We computed band gaps with AM05 in VASP for 8 crystals of space group P1, and the table gives the results. The crystal structures had been relaxed beforehand, using PBEsol. The mean atomic mass in the table is not a calculated result: it follows directly from the chemical formula.

```
crystal	mean atomic mass (u)	band gap (eV)
CdAg2GeSe4	90	0.00
Ni4Bi3AsP4	88	0.00
ScAlGa4In2Se12	76	0.64
Ge6TeSe3S2	72	0.18
Ni4BiAs3P4	66	0.00
Si8GeSn	42	0.48
ScAlGa4In2O12	39	2.23
TeH2O3	30	3.47
```

The mean atomic mass and the band gap tend to move in opposite directions: where the mean atomic mass is higher, the band gap is mostly smaller. The tendency does not hold for ScAlGa4In2Se12 and Ni4BiAs3P4. The mean atomic mass is 76 u for ScAlGa4In2Se12 and 66 u for Ni4BiAs3P4, while the band gap is 0.64 eV and 0.00 eV respectively, so the band gap of ScAlGa4In2Se12 is larger.

Keep in mind that some of these crystals exist only on paper, and calculations like these cannot show whether all of them can be made.